Crystals that contain antimony: density and volume per atom

This table covers 13 crystals that contain antimony. It shows density and volume per atom. These were computed with LDA, using SIESTA. The mean atomic mass does not depend on the method. It follows from the formula.

```
crystal        structure  mean atomic mass (u)  density (g/cm³)  volume per atom (Å³)
PbSb2Te4            R-3m                 137.3              7.1                  31.9
Bi2Sb4Te7Se2        C2/m                 130.4              7.0                  30.8
AlGa3InSb5           R3m                  96.0              5.4                  29.3
ScGeSbTe4           Cmme                 107.1              6.1                  29.1
Cd2Sb2Te5          P-3m1                 122.9              7.0                  29.0
Sb8TeSe3            P3m1                 111.5              6.6                  28.0
LiSbTe2             Pnnm                  96.0              5.7                  27.8
In4Sb2PN             R3m                  93.5              5.8                  26.6
Ga3Sb2As            Imm2                  87.9              5.6                  26.2
Sr3SbN             Pm-3m                  79.7              5.1                  26.2
MgSiSbAs      I2_12_12_1                  62.3              4.0                  26.2
Ge2Sb2S5           P-3m1                  61.0              4.8                  21.2
Ti2AlSb             Pmmm                  61.1              6.0                  16.9
```

Compare mean atomic mass and volume per atom. In most cases, the crystal with the higher mean atomic mass also has the larger volume per atom. The tendency does not hold for Sb8TeSe3 and AlGa3InSb5. The mean atomic mass is 111.5 u for Sb8TeSe3 and 96.0 u for AlGa3InSb5. The volume per atom is 28.0 Å³ for Sb8TeSe3 and 29.3 Å³ for AlGa3InSb5, so smaller for Sb8TeSe3. For the 6 crystals that contain tellurium, the mean volume per atom comes to 29.4 Å³. For all other crystals, it comes to 24.7 Å³.

With LDA, volumes tend to come out slightly too small. Densities are then slightly too high. These results say nothing about whether each crystal can be made. Some of them exist only on paper.